# Change in volume per atom, substitution energy, distance to the site's neighbours and density of states near the Fermi level of arsenic-doped crystals

Calculated values of the change in volume per atom, substitution energy, distance to the site's neighbours and density of states near the Fermi level are reported for 10 arsenic-doped crystals. All calculations were performed with VASP 6.6.1 at the PBE level.

| crystal | crystal structure | defect | change in volume (%) | substitution energy (eV) | mean distance to neighbours (Å) | DOS within 0.4 eV of the Fermi level (states/eV per atom) |
|---|---|---|---|---|---|---|
| LaRuSi | P4/nmm | As-doped, cell of 24 atoms | 0.09 | -0.20 | 2.5196 | 0.7 |
| V6OsGe | Pm-3 | As-doped, cell of 32 atoms | -0.07 | -0.18 | 2.6694 | 0.9 |
| PdIrGe | P-62m | As-doped, cell of 27 atoms | 0.13 | 0.09 | 2.6701 | 0.7 |
| Si5C | P3m1 | As-doped, cell of 24 atoms | 0.12 | 0.17 | 2.3792 | 0.2 |
| AuSb2 | Pa-3 | As-doped, cell of 24 atoms | -1.24 | 0.20 | 2.7180 | 0.4 |
| Ta2Si3C5 | R3m | As-doped, cell of 30 atoms | 4.05 | 0.25 | 2.3915 | 0.2 |
| CsMn2P2 | I4/mmm | As-doped, cell of 25 atoms | 0.87 | 0.48 | 2.3933 | 0.7 |
| NbSnS2 | P6_3/mmc | As-doped, cell of 32 atoms | -0.46 | 0.62 | 2.7070 | 0.3 |
| CoSi2 | fluorite | As-doped, cell of 24 atoms | 1.06 | 0.78 | 2.3372 | 0.3 |
| MoSi2 | I4/mmm | As-doped, cell of 27 atoms | 0.96 | 1.08 | 2.6617 | 0.2 |

The largest change in volume per atom is found for As-doped Ta2Si3C5 (4.05 %), the smallest for As-doped AuSb2 (-1.24 %). As a general tendency, crystals whose distance to the site's neighbours is larger have a smaller change in volume per atom.

This tendency is not followed by As-doped MoSi2 and As-doped Si5C. Although the distance to the site's neighbours of As-doped MoSi2 is larger (2.6617 Å against 2.3792 Å), its change in volume per atom of 0.96 % is larger than the 0.12 % of As-doped Si5C. A further exception was found for As-doped PdIrGe and As-doped LaRuSi. The larger distance to the site's neighbours was obtained for As-doped PdIrGe (2.6701 Å against 2.5196 Å), yet its change in volume per atom (0.13 %) is larger than that of As-doped LaRuSi (0.09 %). When the crystals are divided according to whether they contain silicon, mean changes in volume per atom of 1.26 % (for the 5 that do) and -0.15 % (for the others) are obtained. Only neutral defects are included, and the pure elements are taken as the reservoir for exchanged atoms.